### Crystals of four elements and their calculated minimum direct gaps

This entry collects the minimum direct gaps of 11 crystals of four elements. The values are results of SCAN0 calculations performed with VASP. Structural relaxation preceded these calculations and was carried out with HSE06. It should be understood that the mean atomic mass follows from the formula and is not a calculated result.

```
crystal             minimum direct gap (eV)  mean atomic mass (u)
Ca2SiSnP4 (I-4)                         3.4                    44
LaLuAl2O6 (P4/mmm)                      6.3                    46
SrGe2PbO6 (Fm-3m)                       3.0                    54
AlGaTeS2 (Pmm2)                         4.2                    58
Ba2AgSbO6 (I4/m)                        3.2                    60
GaCd2CuS4 (I-42m)                       2.8                    61
Cd2SiSnP4 (I-4)                         2.8                    62
GaCd2AgS4 (I-42m)                       3.0                    66
GaCd2AuS4 (I-42m)                       2.2                    77
SiSnPb2P4 (I-4)                         1.5                    86
Al2CuAgTe4 (P1)                         1.6                    92
```

The minimum direct gap ranges from 1.5 eV for SiSnPb2P4 to 6.3 eV for LaLuAl2O6. In general, a larger minimum direct gap is accompanied by a lower mean atomic mass, though the relation is not strict. Compare GaCd2AgS4 and GaCd2CuS4: the minimum direct gap is larger for GaCd2AgS4 (3.0 eV against 2.8 eV), whereas the mean atomic mass of GaCd2AgS4 is higher (66 u against 61 u). This does not follow the tendency. A mean minimum direct gap of 4.2 eV is found for the 3 crystals that contain oxygen, and one of 2.7 eV for all other crystals in the table. The series GaCd2CuS4 2.8 eV, GaCd2AgS4 3.0 eV, GaCd2AuS4 2.2 eV differs in one element only, taken successively down a group, but the minimum direct gap does not change monotonically.